# Calculated ionisation energy and band gap for films with (0001) faces that contain oxygen

Unnamed-code calculations at the r2SCAN level gave the ionisation energy and band gap of the 8 films with (0001) faces that contain oxygen listed here.

```
crystal	crystal structure	film	ionisation energy (eV)	band gap (eV)
InCu3O2(0001)	R-3m	13.0 Å	4.4	0.41
MgNiO3(0001)	R-3	4.5 Å	4.7	1.84
SnO2(0001)	P3_221	10.4 Å	7.7	2.34
TiZnO3(0001)	R-3	4.6 Å	6.2	3.27
GeO2(0001)	P3_221	7.6 Å	8.6	3.50
LiNbO3(0001)	R-3	14.2 Å	7.0	4.44
SiO2(0001)	P3_221	9.1 Å	8.7	4.45
Sc2O3(0001)	R-3c	9.6 Å	8.4	4.67
```

The ionisation energy is highest for SiO2(0001) (8.7 eV) and lowest for InCu3O2(0001) (4.4 eV). Crystals with a higher ionisation energy mostly have a larger band gap. One exception: SnO2(0001) has a higher ionisation energy than TiZnO3(0001) (7.7 eV against 6.2 eV), while its band gap is smaller (2.34 eV against 3.27 eV).